## Calculated maximum zone-centre phonon frequency without LO shift, volume per atom, formation energy and density of crystals that contain selenium

Calculations with SevenNet-l3i5 in SevenNet 0.13.0 have now been completed for 10 crystals that contain selenium, and the table presents the resulting maximum zone-centre phonon frequency without LO shift, volume per atom, formation energy and density.

```
crystal            max. phonon at Γ, no LO shift (cm⁻¹)  volume per atom (Å³)  formation energy (eV/atom)  density (g/cm³)
Cu3SeC (Pmmm)                                    634.23                14.028                      0.4769             6.67
Hg3PbTe2Se2 (Pm)                                 152.53                36.262                     −0.2177             7.00
Mn2NiSe4 (spinel)                                343.58                19.014                     −0.3866             6.04
Cd2PbSe2S (I-4m2)                                226.45                31.970                     −0.5398             5.38
BaZrPb2Se7 (Imma)                                186.71                32.006                     −0.7628             5.64
MgZnSe2 (R-3m)                                   232.03                20.209                     −0.7952             5.09
Mg4Te3Se (P3m1)                                  275.36                32.489                     −0.9590             3.57
YAgSe2 (P3m1)                                    189.37                28.805                     −1.0872             5.11
BaCdSeO (Pm)                                     424.96                24.852                     −1.5271             5.76
Sr2TeSeO6 (Pm)                                   751.44                16.595                     −1.9194             4.78
```

Among all entries, the formation energy is highest for Cu3SeC, with 0.4769 eV/atom, and lowest for Sr2TeSeO6, with −1.9194 eV/atom. Where the formation energy is higher, the density is usually higher too. One departure from the trend concerns MgZnSe2 and BaCdSeO. With a formation energy of −0.7952 eV/atom, MgZnSe2 lies above BaCdSeO at −1.5271 eV/atom, but its density, 5.09 g/cm³, is lower than that of BaCdSeO, 5.76 g/cm³.